For 10 crystals of space group I4/mmm that contain nitrogen, elastic constant C44, transverse speed of sound and formation energy were calculated with PET-OMat-S, using UPET 0.3.1. The results are collected below.

```
crystal   C44 (GPa)  transverse speed of sound (km/s)  formation energy (eV/atom)
YSc2N3       138.69                             5.267                      -1.848
Zr2HfN3      100.72                             3.742                      -1.818
Hf2TiVN4      95.77                             3.621                      -1.576
Th2BiN2       26.35                             1.920                      -1.541
Ti2VCN2      145.87                             5.629                      -1.319
Sc2InN3      125.05                             4.552                      -1.189
HfCr2N3       50.64                             3.321                      -0.890
Nb2CrN3       69.43                             3.860                      -0.768
ZrMo2CN2      70.74                             3.541                      -0.468
Cr4N3         81.34                             4.192                      -0.412
```

At 145.87 GPa, the elastic constant C44 of Ti2VCN2 is the highest in the table. At 26.35 GPa, that of Th2BiN2 is the lowest. Elastic constant C44 and transverse speed of sound mostly change together, with higher elastic constants C44 going along with higher transverse speeds of sound. The trend does not always hold. Zr2HfN3 has a higher elastic constant C44 than Cr4N3 (100.72 GPa against 81.34 GPa), yet its transverse speed of sound is lower: 3.742 km/s compared with 4.192 km/s. A mean elastic constant C44 of 67.14 GPa holds for the 3 crystals that contain chromium. The rest average 100.46 GPa.